### Band gaps of crystals of space group I-4m2 that contain phosphorus

For 11 crystals of space group I-4m2 that contain phosphorus, the band gaps were calculated with rSCAN. The calculations were run in GPAW, and the results are collected in the table below. Before these calculations, all structures were relaxed with PBEsol. The mean atomic mass is not a calculated result. It follows directly from the chemical formula. These calculations say nothing about whether every crystal listed can be made. Some of the crystals exist only on paper.

```
crystal    band gap (eV)  mean atomic mass (u)
AlGa2PN2            0.54                 37.57
AlGa2Sb2P           0.78                 73.49
AlB2AsP2            0.83                 30.91
GaIn2AsP2           0.88                 72.71
Al2GaSbP2           1.27                 51.23
AlIn2AsP2           1.38                 65.58
AlGa2AsP2           1.77                 50.55
AlGa2As2P           1.77                 57.87
Al2InAsP2           1.83                 50.94
Al2GaAsP2           1.84                 43.43
AlGa2P3             1.92                 43.23
```

The mean atomic mass does not follow the band gap in any evident way. The band gap ranges from 0.54 eV for AlGa2PN2 to 1.92 eV for AlGa2P3.